# Table of minimum direct gap and refractive index for crystals of space group Fm-3m

Calculated values of the minimum direct gap and refractive index for 19 crystals of space group Fm-3m are collected in the table. The calculations used PBEsol in VASP.

| crystal | minimum direct gap (eV) | long-wavelength refractive index |
|---|---|---|
| NaSbF6 | 5.02 | 1.3 |
| Rb2PdF6 | 2.26 | 1.5 |
| Cs2PdF6 | 2.33 | 1.5 |
| Cs2PtH6 | 3.77 | 1.7 |
| Rb2LaAgCl6 | 3.63 | 1.8 |
| Rb2TeCl6 | 2.71 | 1.9 |
| K2PtCl6 | 1.70 | 1.9 |
| Cs2NaBiBr6 | 3.20 | 1.9 |
| Ba2SrSeO6 | 2.66 | 2.0 |
| Sr2HfSiO6 | 4.29 | 2.1 |
| Sr2ZrSnO6 | 4.13 | 2.1 |
| Ba2LuTaO6 | 3.35 | 2.2 |
| Ba2ZrGeO6 | 3.95 | 2.2 |
| Ba2TaGaO6 | 3.94 | 2.2 |
| Ba2NbInO6 | 3.68 | 2.2 |
| Mg2OsH6 | 3.24 | 2.3 |
| Sr2ZrTiO6 | 2.41 | 2.3 |
| BaCaTi2O6 | 1.79 | 2.6 |
| ScTaSn2O6 | 1.78 | 2.8 |

For these crystals, the refractive index does not follow the minimum direct gap in any clear way. NaSbF6 has the largest minimum direct gap in the table, 5.02 eV, and K2PtCl6 the smallest, 1.70 eV.

Some of the crystals here exist only on paper, and calculations such as these do not reveal which of them can be made.